Calculated mean nearest-neighbour distance, elastic constant C33 and Young's modulus for 8 crystals that contain yttrium (MACE-MPA-0, MACE).

| crystal | structure | mean nearest-neighbour distance (Å) | C33 (GPa) | Young's modulus (GPa) |
|---|---|---|---|---|
| GdY2N3 | P-3m1 | 2.467 | 321 | 279.1 |
| YCo3Ir2 | P6/mmm | 2.606 | 305 | 186.0 |
| LaY2N3 | P-3m1 | 2.504 | 290 | 229.5 |
| YAlO3 | R-3 | 1.986 | 287 | 183.6 |
| LaYSc2O6 | P-3m1 | 2.127 | 200 | 161.7 |
| LuY3O6 | R3 | 2.226 | 183 | 167.1 |
| Y2O3 | P-3m1 | 2.290 | 160 | 126.7 |
| YAg3Si2 | P6/mmm | 2.767 | 138 | 89.3 |

In crystals whose elastic constant C33 is higher, the Young's modulus is mostly higher. YCo3Ir2 goes against this: its elastic constant C33 is higher than that of LaY2N3 (305 GPa against 290 GPa), yet its Young's modulus of 186.0 GPa is lower than the 229.5 GPa of LaY2N3. Of all entries, GdY2N3 shows the highest elastic constant C33 (321 GPa) and YAg3Si2 the lowest (138 GPa).